### Crystals that contain bismuth and their minimum direct gap and effective hole mass

GPAW was used with LDA for all entries. The table holds minimum direct gap and effective hole mass. It covers 10 crystals that contain bismuth. The crystal structures were relaxed beforehand with PBE+D3(BJ).

```
crystal             minimum direct gap (eV)  hole mass (mₑ)
BiAsTeSe2 (R3m)                       0.348             0.2
ScBi2SbTe4Se2 (Pm)                    0.707             0.2
Y2Bi2Te3Se3 (Cm)                      0.875             0.4
BiSb3Te3S3 (Cm)                       0.397             0.4
BiIO (P4/nmm)                         1.734             0.6
BiSbI6 (P312)                         1.762             1.0
BiBrO (P4/nmm)                        2.128             1.0
BiBr3 (P-31m)                         2.407             1.2
BiI3 (P-31m)                          2.061             1.3
YBiI6 (R3)                            2.743             1.4
```

Group the crystals by whether they contain tellurium. The 4 that do average 0.3 mₑ in effective hole mass. The others average 1.1 mₑ. There is a trend here. Where the effective hole mass is larger, the minimum direct gap is mostly larger as well. BiSb3Te3S3 and ScBi2SbTe4Se2 break this trend. BiSb3Te3S3 has the larger effective hole mass of the two, 0.4 mₑ against 0.2 mₑ. Yet its minimum direct gap is smaller: 0.397 eV against 0.707 eV. Calculations like these leave one question open. Can each crystal actually be made? They do not say, and some crystals here are only predicted.